## Crystals of space group P-43m and their calculated formation energy, elastic constant C11, longitudinal speed of sound and elastic constant C44

The formation energy, elastic constant C11, longitudinal speed of sound and elastic constant C44 of 12 crystals of space group P-43m, calculated at the PET-OMat-S level with UPET, are listed in the table.

| crystal | formation energy (eV/atom) | C11 (GPa) | longitudinal speed of sound (km/s) | C44 (GPa) |
|---|---|---|---|---|
| Si3Bi4 | 0.341 | 49.8 | 2.91 | 21 |
| LiAg3Cl4 | -0.938 | 30.7 | 2.97 | 7 |
| ZnCd3Se4 | -0.638 | 60.5 | 3.64 | 25 |
| Mg4TeSe3 | -1.144 | 53.2 | 4.26 | 20 |
| Si3As4 | -0.008 | 90.2 | 5.13 | 53 |
| Si3Ge4Sn | 0.067 | 105.7 | 5.30 | 54 |
| SrLiAl3P4 | -0.579 | 82.7 | 5.54 | 9 |
| Co4Mo4SiGe3 | -0.088 | 254.2 | 5.63 | 62 |
| Al4As3P | -0.513 | 108.5 | 6.16 | 53 |
| Si7Sn | 0.078 | 128.8 | 7.01 | 62 |
| Si3SnC4 | 0.083 | 323.1 | 9.26 | 186 |
| GeC7 | 0.690 | 640.3 | 12.39 | 316 |

- The highest formation energy is found for GeC7 (0.690 eV/atom), the lowest for Mg4TeSe3 (-1.144 eV/atom).
- A broad positive correlation between elastic constant C44 and formation energy is observed, with a higher elastic constant C44 mostly going together with a higher formation energy.
- This tendency is not followed by Co4Mo4SiGe3 and Si3Bi4. Although the elastic constant C44 of Co4Mo4SiGe3 is higher (62 GPa against 21 GPa), its formation energy of -0.088 eV/atom is lower than the 0.341 eV/atom of Si3Bi4.
- The 6 crystals that contain silicon show a mean formation energy of 0.079 eV/atom, compared with -0.520 eV/atom for the remaining ones.